Calculated minimum direct gap and electron affinity for films that contain caesium

The values in the following table are minimum direct gap and electron affinity for 10 films that contain caesium, all computed with LDA in GPAW.

```
crystal         crystal structure                     film  minimum direct gap (eV)  electron affinity (eV)
Cs2GeCl6(111)               Fm-3m                   22.8 Å                      1.9                   4.737
CsTl2Cl3(110)                   –   8 Å, Tl at the surface                      2.6                   4.182
CsPbBr3(100)               I4/mcm                    7.9 Å                      2.5                   3.705
CsICl2(11-20)                R-3m                    6.0 Å                      2.4                   4.023
Cs2ZrF6(10-10)              P-3m1                   10.7 Å                      6.8                   0.772
CsRb2Cl3(110)                   –   8 Å, Rb at the surface                      4.1                   1.688
Cs2SnCl6(111)               Fm-3m                   17.3 Å                      2.5                   4.452
CsAgGeCl6(111)                  –  11 Å, Ag at the surface                      1.4                   6.009
CsCl(110)                       –   8 Å, Cs at the surface                      4.4                   1.217
CsAg2Cl3(110)                   –   8 Å, Ag at the surface                      0.5                   6.733
```

Crystals with a larger electron affinity tend to have a smaller minimum direct gap, though not in every case. CsTl2Cl3(110) and CsPbBr3(100) go against this tendency. CsTl2Cl3(110) has the larger electron affinity (4.182 eV against 3.705 eV), yet its minimum direct gap is larger (2.6 eV against 2.5 eV). The minimum direct gap is largest for Cs2ZrF6(10-10), with 6.8 eV, and smallest for CsAg2Cl3(110), with 0.5 eV.